Table of densities of states near the Fermi level for crystals of space group R-3m

The calculations used WC as implemented in SIESTA. They were carried out for 9 crystals of space group R-3m. The table gives the resulting densities of states near the Fermi level. The crystal structures had been relaxed with PBE before these calculations. The column of mean atomic mass was not calculated. It is derived from each formula.

```
crystal	mean atomic mass (u)	DOS within 0.2 eV of the Fermi level (states/eV per atom)
Zr4C3N	52	0.2
MnPd	81	0.7
Fe4Ni2Cu	58	1.0
Fe4Ni2Pt	77	1.1
Ti4C3N	30	0.2
Mo4Te3	110	0.8
FePd	81	0.9
Hf4C3N	96	0.2
AlInCo4Ru2	72	0.7
```

The mean density of states near the Fermi level is 0.2 states/eV per atom for the 3 crystals that contain carbon. For the rest it is 0.9 states/eV per atom. Sorting the crystals by density of states near the Fermi level does not put them in any clear order of mean atomic mass.